**Ionisation energy and band gap of films with (11-20) faces**

The table lists the ionisation energy and band gap of 14 films with (11-20) faces. All values were calculated with HSE06@PBE in GPAW. The geometries come from an earlier relaxation with PBEsol.

\begin{tabular}{lrrrr}
\hline
crystal & crystal structure & film & ionisation energy (eV) & band gap (eV) \\
\hline
Sn2PbTe2Se(11-20) & P3m1 & 6.6 Å & 4.6 & 0.652 \\
LiNbO2(11-20) & P6\_3/mmc & 7.2 Å & 3.1 & 0.824 \\
KSr2AsI2(11-20) & P-6m2 & 9.0 Å & 3.5 & 1.366 \\
ZnCd2Te2Se(11-20) & P3m1 & 8.8 Å & 5.8 & 2.158 \\
ZnCdTeSe(11-20) & P3m1 & 8.6 Å & 6.1 & 2.497 \\
Si2Ge(11-20) & P3m1 & 3.9 Å, H-capped & 5.4 & 2.841 \\
ZnTe(11-20) & wurtzite & 8.6 Å & 5.8 & 2.976 \\
MgZnTe2(11-20) & P3m1 & 6.6 Å & 6.1 & 2.980 \\
CdZnS2(11-20) & R3m & 7.9 Å & 6.8 & 3.044 \\
La2SeO2(11-20) & P-3m1 & 8.1 Å & 4.7 & 3.324 \\
SiC(11-20) & wurtzite & 7.7 Å, H-capped & 5.8 & 4.048 \\
MgO(11-20) & wurtzite & 6.6 Å & 7.0 & 4.669 \\
Al2O3(11-20) & R-3 & 4.8 Å & 8.3 & 5.266 \\
CsNbF6(11-20) & R-3 & 12.0 Å & 11.2 & 8.083 \\
\hline
\end{tabular}

In most cases a larger band gap goes with a higher ionisation energy. This is a tendency, not a law. Compare La2SeO2(11-20) and ZnCdTeSe(11-20). The band gap of La2SeO2(11-20) is larger: 3.324 eV against 2.497 eV. But its ionisation energy is lower: 4.7 eV against 6.1 eV.